Exercise: surface energy, density of states near the Fermi level and work function across films that contain copper

Consider 8 films that contain copper. For each of them, surface energy, density of states near the Fermi level and work function were calculated with PBEsol, using Quantum ESPRESSO, and the results are collected in the table.

```
crystal             crystal structure    film  surface energy (J/m²)  DOS within 0.2 eV of the Fermi level (states/eV per atom)  work function (eV)
TiNbCu2(100)                     P2/m  14.4 Å                   2.36                                                        1.0                3.91
TiNbCu4(110)                     Amm2   3.8 Å                   2.11                                                        0.9                3.92
Al3Cu(111)                 Cu3Au type   6.7 Å                   0.90                                                        0.4                4.18
TiCu2AgW(110)                    I4mm   7.7 Å                   1.98                                                        0.9                4.27
YCu2Ge2(100)                   I4/mmm   4.0 Å                   1.47                                                        0.3                4.27
Ni6Cu2AuSn3(10-10)              P-3m1  10.9 Å                   1.56                                                        0.6                4.65
NiCu2Ag(100)                    I-4m2   3.7 Å                   1.62                                                        0.7                4.73
CuSe2(100)                       Pnnm   9.9 Å                   0.55                                                        0.6                4.99
```

Next, set surface energy against density of states near the Fermi level. On the whole, the crystals with a higher surface energy are those with a higher density of states near the Fermi level. Compare YCu2Ge2(100) with CuSe2(100). With 1.47 J/m² against 0.55 J/m², YCu2Ge2(100) has the higher surface energy, and still its density of states near the Fermi level is lower: 0.3 states/eV per atom against 0.6 states/eV per atom.

Among the crystals, 3 contain titanium. Their mean density of states near the Fermi level is 0.9 states/eV per atom, while that of the others is 0.5 states/eV per atom. At the top of the range stands TiNbCu2(100), with a density of states near the Fermi level of 1.0 states/eV per atom. At the bottom stands YCu2Ge2(100), with 0.3 states/eV per atom.